The following 12 films with (10-10) faces that contain lead were calculated with PBEsol in VASP 6.6.1, and the table gives their density of states near the Fermi level and work function.

| crystal | crystal structure | film | DOS within 0.2 eV of the Fermi level (states/eV per atom) | work function (eV) |
|---|---|---|---|---|
| La2CdPd4Pb(10-10) | P-3m1 | 4.0 Å | 0.8 | 3.3 |
| CaCdPb(10-10) | P-62m | 6.7 Å | 0.7 | 3.4 |
| Mg5Pb(10-10) | P-62m | 19.3 Å | 0.5 | 3.5 |
| Mg2Pb(10-10) | CdI2 type | 11.7 Å | 0.4 | 3.6 |
| Zn3Pb2(10-10) | – | 11 Å, Pb at the surface | 0.3 | 3.7 |
| Pb(10-10) | hcp | 14.9 Å | 0.5 | 3.8 |
| Pt2SnPb(10-10) | – | 7 Å, Pb at the surface | 0.5 | 4.0 |
| RhPb(10-10) | P6/mmm | 8.2 Å | 0.8 | 4.1 |
| PtPb(10-10) | NiAs type | 3.7 Å | 0.6 | 4.2 |
| Fe5Ge3Pb2(10-10) | – | 7 Å, Pb at the surface | 0.9 | 4.2 |
| Rh7Ge2Pb5(10-10) | – | 11 Å, Ge at the surface | 0.6 | 4.2 |
| Rh7Si2Pb5(10-10) | – | 11 Å, Si at the surface | 0.6 | 4.3 |

Sorting the crystals by work function gives no systematic ordering of the density of states near the Fermi level. The 3 crystals that contain rhodium have a mean work function of 4.2 eV. For the others the mean is 3.7 eV. Of the crystals listed, Rh7Si2Pb5(10-10) has the largest work function, at 4.3 eV, and La2CdPd4Pb(10-10) the smallest, at 3.3 eV.